Using VASP and OFR2, the density and effective electron mass were calculated for 10 crystals that contain oxygen, as listed in the table below.

<table>
<tr><th>crystal</th><th>structure</th><th>density (g/cm³)</th><th>electron mass (mₑ)</th></tr>
<tr><td>YScV2O8</td><td>I-4</td><td>4.58</td><td>2.19</td></tr>
<tr><td>LiTa2AgO6</td><td>R3</td><td>8.31</td><td>1.01</td></tr>
<tr><td>Ba2TaAlO6</td><td>Fm-3m</td><td>7.66</td><td>0.89</td></tr>
<tr><td>SrTiO3</td><td>cubic perovskite</td><td>5.14</td><td>0.57</td></tr>
<tr><td>LuYAl2O6</td><td>P4/mmm</td><td>6.98</td><td>0.46</td></tr>
<tr><td>HfGeO4</td><td>I4_1/amd</td><td>7.59</td><td>0.45</td></tr>
<tr><td>AlGaAg2O4</td><td>P-6m2</td><td>6.83</td><td>0.44</td></tr>
<tr><td>HfZn2SiO6</td><td>R3</td><td>7.25</td><td>0.36</td></tr>
<tr><td>Zn2SiSnO6</td><td>R3</td><td>6.29</td><td>0.24</td></tr>
<tr><td>Bi4TeSO4</td><td>Cmmm</td><td>9.37</td><td>0.16</td></tr>
</table>

The density does not follow the effective electron mass in any clear way here.